Calculations with optB88-vdW in SIESTA 5.4.2 supplied the minimum direct gap and effective electron mass shown here for 9 crystals that contain oxygen. Prior to these calculations, PBE was used to relax the structures. Mean atomic mass is not a calculated result but follows from the chemical formula.

\begin{tabular}{lrrrr}
\hline
crystal & structure & mean atomic mass (u) & minimum direct gap (eV) & electron mass (mₑ) \\
\hline
Ba2ZrTiO6 & P4/mmm & 50.97 & 2.288 & 0.6 \\
LuScO3 & P-3m1 & 53.58 & 3.894 & 1.2 \\
SnPbO3 & cubic perovskite & 74.78 & 1.578 & 0.2 \\
SrSn2PbO6 & I4mm & 62.82 & 0.598 & 0.2 \\
RbPb2IO6 & Fm-3m & 72.28 & 1.878 & 0.4 \\
Sc2AlGaO6 & Cm & 28.26 & 2.763 & 0.6 \\
MgHgW2O8 & P2 & 60.05 & 2.680 & 1.7 \\
ZrSiN2O & Cc & 32.66 & 3.236 & 2.3 \\
MgZnW2O8 & P2 & 48.78 & 3.036 & 1.7 \\
\hline
\end{tabular}

In general, a larger minimum direct gap goes with a larger effective electron mass in this table. LuScO3 and MgHgW2O8 run against this tendency: LuScO3 has the larger minimum direct gap of the two (3.894 eV against 2.680 eV), yet its effective electron mass is smaller (1.2 mₑ against 1.7 mₑ). Values of minimum direct gap range from 0.598 eV for SrSn2PbO6 up to 3.894 eV for LuScO3.